# Computed formation energy, effective electron mass, electronic permittivity and effective hole mass: crystals of space group P3m1

For this exercise we took 11 crystals of space group P3m1 and calculated their formation energy, effective electron mass, electronic permittivity and effective hole mass with PBE, using Quantum ESPRESSO. The results are in the table.

<table>
<tr><th>crystal</th><th>formation energy (eV/atom)</th><th>electron mass (mₑ)</th><th>electronic relative permittivity</th><th>hole mass (mₑ)</th></tr>
<tr><td>Si7SnC8</td><td>-0.0599</td><td>0.4</td><td>7.46</td><td>0.6</td></tr>
<tr><td>Mg2PI</td><td>-0.8227</td><td>0.3</td><td>6.55</td><td>0.4</td></tr>
<tr><td>MgZnSe2</td><td>-0.9623</td><td>0.1</td><td>5.91</td><td>0.3</td></tr>
<tr><td>Mg3Zn2CdS6</td><td>-1.0759</td><td>0.2</td><td>4.97</td><td>0.6</td></tr>
<tr><td>Mg2Zn2SeS3</td><td>-1.0851</td><td>0.2</td><td>5.20</td><td>0.4</td></tr>
<tr><td>Ca2Zn2SeS3</td><td>-1.2668</td><td>0.2</td><td>5.05</td><td>0.5</td></tr>
<tr><td>Mg3Se2S</td><td>-1.3015</td><td>0.2</td><td>4.49</td><td>0.6</td></tr>
<tr><td>Mg2SeS</td><td>-1.3374</td><td>0.2</td><td>4.37</td><td>0.7</td></tr>
<tr><td>YScAlN3</td><td>-1.4709</td><td>0.3</td><td>9.27</td><td>0.4</td></tr>
<tr><td>MgZnO2</td><td>-2.0258</td><td>0.3</td><td>3.77</td><td>1.0</td></tr>
<tr><td>LuScO3</td><td>-3.5070</td><td>1.0</td><td>4.65</td><td>0.8</td></tr>
</table>

The electronic permittivity was highest for YScAlN3 at 9.27 and lowest for MgZnO2 at 3.77. When we sorted the crystals by electronic permittivity, the effective hole mass mostly went the other way: where the electronic permittivity was higher, the effective hole mass was usually smaller.

The trend did not hold for every pair. Si7SnC8 had the higher electronic permittivity (7.46 against 5.20), yet its effective hole mass (0.6 mₑ) was larger than that of Mg2Zn2SeS3 (0.4 mₑ). It was also useful to average by group. For the 7 crystals that contain magnesium, the mean electronic permittivity came to 5.04, compared with 6.61 for the remaining crystals.